# Volume per atom and density across crystals that contain cobalt

Below you'll find volume per atom and density for 10 crystals that contain cobalt. These are calculated values. I used the unnamed code with HSE12. I didn't calculate the mean atomic mass. It's taken from the formula of each crystal.

| crystal | volume per atom (Å³) | mean atomic mass (u) | density (g/cm³) |
|---|---|---|---|
| CoNiPt2 (P4/mmm) | 13.8 | 126.95 | 15.27 |
| CoPd8 (I4/mmm) | 14.8 | 101.14 | 11.36 |
| Al2CoPd6 (Cm) | 14.5 | 83.49 | 9.57 |
| CdCo2Si (P4/mmm) | 12.2 | 64.59 | 8.79 |
| ZnCd2Co6Si3 (Cmmm) | 11.8 | 60.67 | 8.57 |
| Zn2CdCo6Si3 (Cmmm) | 11.3 | 56.75 | 8.36 |
| Al4CoPd4 (Cm) | 13.9 | 65.84 | 7.88 |
| Al5CoPd3 (Imm2) | 14.0 | 57.01 | 6.78 |
| TiAlCo2 (P4/mmm) | 11.9 | 48.18 | 6.72 |
| Al8Co (I4/mmm) | 14.9 | 30.53 | 3.40 |

- Density and mean atomic mass tend to go together. Where the density is higher, the mean atomic mass is usually higher too.
- The trend breaks for ZnCd2Co6Si3 and Al4CoPd4. Their densities are 8.57 g/cm³ and 7.88 g/cm³, their mean atomic masses 60.67 u and 65.84 u. So ZnCd2Co6Si3 has the higher density but a lower mean atomic mass.
- The atoms of Al4CoPd4 are heavier, but Al4CoPd4 is still less dense than ZnCd2Co6Si3. Each atom takes more room, 13.9 Å³ against 11.8 Å³. That explains it.
- The density ranges from 3.40 g/cm³ for Al8Co to 15.27 g/cm³ for CoNiPt2.
- Of these crystals, 5 contain aluminium. Their mean density is 6.87 g/cm³, against 10.47 g/cm³ for the rest.